# Transverse speed of sound, Young's modulus and formation energy of crystals of three elements, calculated values

The table lists the transverse speed of sound, Young's modulus and formation energy of 10 crystals of three elements, calculated with SOGGA11 in VASP.

```
crystal           transverse speed of sound (km/s)  Young's modulus (GPa)  formation energy (eV/atom)
ZnGeAs2 (I-42d)                                2.4                   80.8                      -0.077
ZnSnAs2 (I-42d)                                2.1                   65.7                      -0.130
RuSbO3 (R3c)                                   2.8                  167.2                      -0.478
B3PN2 (Imm2)                                   8.7                  585.2                      -0.498
V2SnC (P6_3/mmc)                               3.2                  177.7                      -0.558
Mg3BN3 (P4/mmm)                                3.9                  113.4                      -0.691
ScInN2 (P4/nmm)                                4.5                  323.2                      -0.732
Sr2AuP (Heusler)                               2.0                   60.7                      -0.829
Ba2AuP (Heusler)                               1.7                   47.6                      -0.842
Ca2AuP (Heusler)                               2.4                   73.4                      -0.887
```

As a rule, though not without exception, the crystals with a higher transverse speed of sound also show a higher Young's modulus. Mg3BN3 and RuSbO3 run against this tendency. The transverse speed of sound of Mg3BN3 is higher (3.9 km/s against 2.8 km/s), yet its Young's modulus is lower (113.4 GPa against 167.2 GPa). Along Ca2AuP 2.4 km/s, Sr2AuP 2.0 km/s, Ba2AuP 1.7 km/s, the transverse speed of sound declines consistently as the varying element descends its group. A mean transverse speed of sound of 5.7 km/s is found for the 3 entries that contain nitrogen, as against 2.4 km/s for the others.